**Crystals of space group P-6m2 that contain tin: mean nearest-neighbour distance, density and formation energy**

Calculated values of mean nearest-neighbour distance, density and formation energy for 11 crystals of space group P-6m2 that contain tin follow. All runs used PET-OMat-S in UPET.

| crystal | mean nearest-neighbour distance (Å) | density (g/cm³) | formation energy (eV/atom) |
|---|---|---|---|
| CaLiSn | 3.00 | 3.6 | −0.5647 |
| Ti6GaSn | 2.88 | 5.7 | −0.2994 |
| Al2AgPdSn2 | 2.73 | 6.7 | −0.0780 |
| InCuSn2 | 2.77 | 7.1 | 0.0402 |
| MgMn6Ge5Sn | 2.55 | 7.2 | −0.1417 |
| Mn6AlSn | 2.55 | 7.4 | 0.0162 |
| Al3Cu12Sn | 2.58 | 7.7 | −0.1286 |
| Mn6GaSn | 2.54 | 8.1 | 0.0537 |
| Mn2CoCuGeSn | 2.48 | 8.3 | −0.0049 |
| Mn6InSn | 2.56 | 8.3 | 0.1532 |
| CuAuSn2 | 2.68 | 9.6 | −0.1255 |

As a rule, a larger mean nearest-neighbour distance goes with a lower density in this table. CuAuSn2 runs against this: its mean nearest-neighbour distance is larger than that of MgMn6Ge5Sn (2.68 Å against 2.55 Å), but its density is higher (9.6 g/cm³ against 7.2 g/cm³). In the series Mn6AlSn 7.4 g/cm³, Mn6GaSn 8.1 g/cm³, Mn6InSn 8.3 g/cm³, one element moves down its group, and the density rises at each step. The density averages 8.2 g/cm³ over the 4 crystals that contain copper and 6.7 g/cm³ over all others.